# Point defects in crystals that contain oxygen: calculated change in volume per atom, maximum atomic spin moment and distance to the site's neighbours

Listed below are 10 point defects in crystals that contain oxygen together with their change in volume per atom, maximum atomic spin moment and distance to the site's neighbours, as calculated with PBEsol using VASP 6.6.1.

| crystal | crystal structure | defect | change in volume (%) | max. spin moment of an atom (μB) | mean distance to neighbours (Å) |
|---|---|---|---|---|---|
| TaNbO5 | Pmc2_1 | Mo-doped, cell of 28 atoms | -0.921 | 0.512 | 1.883 |
| Hf2TiVO8 | Cm | 4.17% N | 0.166 | 0.896 | 1.933 |
| Ta2O5 | Cmmm | 20% N | 1.590 | 0.603 | 1.975 |
| MgTiO3 | R-3 | 12.5% Nb | 1.096 | 0.121 | 1.997 |
| RbKNb2O6 | Amm2 | 8.33% N | 18.490 | 0.453 | 2.008 |
| Na3BiO4 | P2/c | Zr-doped, cell of 32 atoms | -0.504 | 0.195 | 2.130 |
| FeAl2O4 | spinel | Au-doped, cell of 28 atoms | 2.796 | 3.680 | 2.146 |
| Mg2Zn3O5 | Cm | 16.7% Au | 1.776 | 0.298 | 2.240 |
| CeO2 | fluorite | P-doped, cell of 24 atoms | 5.037 | 0.247 | 2.523 |
| LaAlO3 | Imma | 25% Ce | -0.360 | 0.976 | 2.668 |

The maximum atomic spin moment ranges from 0.121 μB for MgTiO3 with 12.5% Nb to 3.680 μB for Au-doped FeAl2O4. The values in the table reveal no clear connection between change in volume per atom and maximum atomic spin moment.